# Table of bulk modulus, longitudinal speed of sound and transverse speed of sound for crystals that contain magnesium

The table lists bulk modulus, longitudinal speed of sound and transverse speed of sound for 9 crystals that contain magnesium, calculated with SevenNet-0 in SevenNet.

```
crystal            bulk modulus (GPa)  longitudinal speed of sound (km/s)  transverse speed of sound (km/s)
MgCdTe2 (P-4m2)                    37                                 3.3                             1.542
MgAg (CsCl type)                   59                                 3.6                             1.422
MgCd4HgSeS5 (Cm)                   49                                 3.8                             1.708
Mg6GaSn (P4/mmm)                   40                                 3.9                             1.535
Mg3ZnS4 (Pm-3m)                    72                                 6.2                             3.396
Mg2AlGaIn2O8 (Pm)                 147                                 6.6                             3.303
MgSb2O6 (P-42_1m)                 147                                 6.6                             3.627
MgGeN2 (R-3m)                     187                                 7.7                             4.231
MgBeO2 (P3m1)                     135                                 8.4                             4.190
```

Crystals with a higher bulk modulus mostly have a higher longitudinal speed of sound as well. Counterexample: MgAg, bulk modulus 59 GPa, longitudinal speed of sound 3.6 km/s, against Mg6GaSn, bulk modulus 40 GPa, longitudinal speed of sound 3.9 km/s. The bulk modulus is higher for MgAg, the longitudinal speed of sound lower. The bulk modulus is highest for MgGeN2 at 187 GPa and lowest for MgCdTe2 at 37 GPa. 3 entries contain oxygen. Their bulk modulus averages 143 GPa, compared with 74 GPa for the others.